I calculated maximum atomic spin moments for 8 crystals of space group I4/mmm with LAK, using VASP 6.6.1. The results are collected in the table below. I took the crystal structures from a previous relaxation with PBEsol. The mean atomic mass is not a result of the calculations. It follows directly from the formula.

| crystal | max. spin moment of an atom (μB) | mean atomic mass (u) |
|---|---|---|
| BaCo2As2 | 0.603 | 81.0 |
| Rb2NiO2 | 1.357 | 52.3 |
| Sr3Ru2O7 | 1.452 | 48.1 |
| K2NiF4 | 1.732 | 30.4 |
| Nb2VN3 | 1.892 | 46.5 |
| FeNi2 | 2.955 | 57.7 |
| Sr2CdFeO4 | 3.488 | 50.9 |
| SmMn2Si2 | 5.021 | 63.3 |

I find the largest maximum atomic spin moment for SmMn2Si2 (5.021 μB) and the smallest for BaCo2As2 (0.603 μB). No clear connection between the mean atomic mass and the maximum atomic spin moment shows up in these results.